Each row gives the mean nearest-neighbour distance and maximum atomic spin moment of one of 15 crystals that contain oxygen, as calculated with TM in VASP 6.6.1.

| crystal | structure | mean nearest-neighbour distance (Å) | max. spin moment of an atom (μB) |
|---|---|---|---|
| SrNi2O6 | P-31m | 1.913 | 0.23 |
| VCuO2 | P6_3/mmc | 1.913 | 0.40 |
| TaRuPb2O6 | P4/mmm | 2.131 | 0.75 |
| Sr2VO4 | I4/mmm | 2.103 | 0.91 |
| MgVO3 | Cmcm | 1.835 | 0.99 |
| VZnO3 | Cmcm | 1.831 | 0.99 |
| MgV2ZnO6 | Amm2 | 1.832 | 0.99 |
| VPb2O4 | I4/mmm | 2.120 | 1.00 |
| Sr2TiRuO6 | Fm-3m | 2.118 | 1.37 |
| Sr4WMoO8 | Cmmm | 2.130 | 1.51 |
| SrMnSeO6 | P312 | 1.903 | 2.66 |
| SrMnSO6 | P312 | 1.794 | 2.67 |
| SrMnWO6 | P312 | 1.978 | 2.73 |
| BiFeO3 | R3c | 2.027 | 3.76 |
| SmCuO3 | cubic perovskite | 2.054 | 5.04 |

Sorting by mean nearest-neighbour distance gives no recognisable order in maximum atomic spin moment. Of all entries, TaRuPb2O6 has the largest mean nearest-neighbour distance, at 2.131 Å, and SrMnSO6 the smallest, at 1.794 Å.